Calculated values: mean nearest-neighbour distance and work function of films that contain ruthenium

Each of the 10 films that contain ruthenium below is given with its mean nearest-neighbour distance and work function. These were calculated with PBEsol in the unnamed code.

```
crystal            crystal structure                     film  mean nearest-neighbour distance (Å)  work function (eV)
ZrRuP(001)                      Pnma                    7.3 Å                               2.4546                3.51
LaRu2As2(100)                 I4/mmm                    8.4 Å                               2.5216                4.10
YRu2P2(100)                   I4/mmm                    8.0 Å                               2.4191                4.30
YRu2Si2(100)                  I4/mmm                    8.3 Å                               2.4866                4.48
Al2CuRu(110)                  P4/mmm                    8.6 Å                               2.5310                4.83
PtRu3(100)                      Imm2                    5.4 Å                               2.5243                4.84
Al2NiRu(110)                       –  10 Å, Al at the surface                               2.4872                4.88
IrRuSi2(110)                       –  15 Å, Ru at the surface                               2.4624                4.90
Al6Ni5Ru5Si4(110)                  –  10 Å, Si at the surface                               2.4641                4.97
RuB2(100)                          –   7 Å, Ru at the surface                               1.8806                4.98
```

Sorting these crystals by work function gives no clear order in mean nearest-neighbour distance.